### Debye temperature and effective electron mass for a set of crystals of four elements

Here we list Debye temperature and effective electron mass for 14 crystals of four elements. The calculations used r2SCAN+D3(BJ) and were run in the unnamed plane-wave code.

```
crystal	elastic Debye temperature (K)	electron mass (mₑ)
YSc2AlN4 (I4/mmm)	816.28	0.29
YSc2GaN4 (I4/mmm)	713.95	0.34
YSc2InN4 (I4/mmm)	671.88	0.36
Mg2HfSiO6 (R3)	645.90	0.77
YScInN3 (P3m1)	601.98	0.49
Sc3Zn2GaO8 (R-3m)	594.86	0.35
ScZnGaO4 (Imma)	577.80	0.31
ScZn2Ga3O8 (R-3m)	571.23	0.29
ScGaIn2O6 (R3)	518.91	0.31
K2MgZnF6 (Fm-3m)	502.45	0.53
Sc3GaIn2N6 (R3)	446.40	0.21
AlInCu2O4 (P-3m1)	439.08	0.56
ScGaAu2S4 (P-3m1)	228.12	0.37
ScGaAu2Se4 (P-3m1)	170.38	0.13
```

In this table, the Debye temperature says little about the effective electron mass. Of the crystals listed, 4 contain yttrium. On average their Debye temperature is 701.02 K. The other crystals average 469.51 K.